Summary of longitudinal speed of sound, volume per atom, elastic constant C12 and Debye temperature for crystals of space group P4/mmm

Below are the longitudinal speed of sound, volume per atom, elastic constant C12 and Debye temperature of 9 crystals of space group P4/mmm. All values were calculated with PBEsol in VASP 6.6.1.

\begin{tabular}{lrrrr}
\hline
crystal & longitudinal speed of sound (km/s) & volume per atom (Å³) & C12 (GPa) & elastic Debye temperature (K) \\
\hline
HgCdSe2 & 3.532 & 22.660 & 60 & 208.1 \\
NaAgF2 & 4.042 & 13.894 & 63 & 241.8 \\
RbCu4S3 & 3.990 & 17.325 & 21 & 271.3 \\
BaPdO2 & 5.157 & 15.696 & 102 & 379.1 \\
NbAlIr2 & 5.605 & 14.470 & 135 & 422.1 \\
HfTiPb2O6 & 5.746 & 13.002 & 139 & 448.5 \\
TaRh2Ir & 5.814 & 14.376 & 237 & 455.3 \\
NaLaZr2O6 & 7.144 & 13.750 & 66 & 530.2 \\
TiMoC2 & 9.368 & 9.965 & 228 & 860.2 \\
\hline
\end{tabular}

Where the elastic constant C12 was higher, the longitudinal speed of sound was usually higher too. A counterexample was NbAlIr2 compared with NaLaZr2O6. Its elastic constant C12 of 135 GPa exceeded the 66 GPa of NaLaZr2O6, but its longitudinal speed of sound of 5.605 km/s was lower than the 7.144 km/s of NaLaZr2O6. The lowest elastic constant C12 in the table belonged to RbCu4S3 (21 GPa), the highest to TaRh2Ir (237 GPa).